Here we have calculated the net spin moment per atom and band gap on the k-point mesh for 11 crystals that contain potassium, using r2SCAN as the method and VASP as the program, and collected the results in a table. The structures used here were not relaxed with the same method but had been relaxed beforehand with PBE+U. Zero stands for any gap under 0.1 eV.

| crystal | structure | net moment per atom (μB) | gap on the k-point mesh (eV) |
|---|---|---|---|
| KMnSnF7 | Cmcm | 0.00 | 2.32 |
| KZrCoF7 | Cmcm | 0.30 | 1.71 |
| K3FeSi2O7 | P6_3/mmc | 0.39 | 1.69 |
| K2V2B2O7 | P-31c | 0.00 | 1.69 |
| K6CoGe2O8 | P-1 | 0.18 | 1.34 |
| K8CrO6 | P6_3cm | 0.13 | 1.31 |
| KLi3Fe4F12 | Pm | 0.00 | 1.16 |
| K2Mn3O4 | C2/c | 0.00 | 0.90 |
| KMnPdF5 | Imma | 0.00 | 0.85 |
| RbK3Cr2F12 | P-4m2 | 0.22 | 0.63 |
| KV3AlO8 | Cm | 0.23 | 0.00 |

Knowing the band gap on the k-point mesh of a crystal in this table does not tell us much about its net spin moment per atom, since the two show no clear relation here.